Calculations with PBE in VASP 6.6.1 gave net spin moments per atom for 9 crystals of space group Amm2, as tabulated below. All structures had been relaxed with PBEsol before these calculations. Mean atomic mass comes directly from the chemical formula, not from the calculations.

| crystal | net moment per atom (μB) | mean atomic mass (u) |
|---|---|---|
| Ti5NiPb2B | 0.235 | 80 |
| Fe4Ge7Sn | 0.385 | 71 |
| FeCo2Mo3B3 | 0.216 | 55 |
| Fe2CoMo3B3 | 0.312 | 55 |
| Fe3NiSi2 | 0.834 | 47 |
| NbMnC2 | 0.229 | 43 |
| MnFe3Co4B4 | 0.827 | 42 |
| Mn3FeCo4B4 | 0.770 | 42 |
| VMnC2 | 0.165 | 32 |

In this table, net spin moment per atom and mean atomic mass show no clear relation. Values of net spin moment per atom range from 0.165 μB for VMnC2 to 0.834 μB for Fe3NiSi2.